Calculations with LAK in VASP 6.6.1 give the band gaps listed below for 10 crystals of space group I-4m2. Before these calculations, the structures were relaxed with PBE. The mean atomic masses are obtained from the formulas, not from the calculations.

| crystal | mean atomic mass (u) | band gap (eV) |
|---|---|---|
| Zn4BeSe5 | 67 | 2.57 |
| Al2B3Sb5 | 70 | 0.45 |
| Zn4BeS5 | 43 | 3.48 |
| GeSb2Se4 | 90 | 0.00 |
| Al5As2N3 | 33 | 0.35 |
| In3Sb2N | 100 | 0.00 |
| Zn4BeTe5 | 91 | 2.21 |
| MnN | 34 | 0.00 |
| Si4GeC5 | 25 | 2.20 |
| NaFeNiAs2 | 57 | 0.00 |

Knowing the band gap of a crystal in this table gives no clear indication of its mean atomic mass.